## The mean nearest-neighbour distance and formation energy of crystals that contain oxygen

Each row of the table is one of 11 crystals that contain oxygen. The mean nearest-neighbour distance and formation energy are given for each. The calculations used MACE-MPA-0 and were run in MACE.

```
crystal              mean nearest-neighbour distance (Å)  formation energy (eV/atom)
KHf2BiO6 (Pmm2)                                   2.1600                     −2.8479
Ba2SrTi3O9 (P4/mmm)                               2.1552                     −3.2445
HfSnPb2O6 (Pmm2)                                  2.1492                     −2.1277
ZrIn2PbO6 (R32)                                   2.1136                     −1.8928
YSc3Al2O9 (P3m1)                                  2.0780                     −3.2062
BaSrTi2O6 (Imm2)                                  2.0615                     −3.2565
ZnSn2O5 (Cmcm)                                    2.0322                     −1.6978
ZnCdGeO4 (Pmc2_1)                                 2.0015                     −1.5072
LaAlO3 (P2_1/m)                                   1.9239                     −3.4160
TaNbO5 (Pmm2)                                     1.9011                     −2.8838
CuSiO3 (R3c)                                      1.8356                     −1.7122
```

Start with the extremes. ZnCdGeO4 has the highest formation energy in the table, at −1.5072 eV/atom. LaAlO3 has the lowest, at −3.4160 eV/atom. Now compare formation energy and mean nearest-neighbour distance. In this table there is no clear relation between them.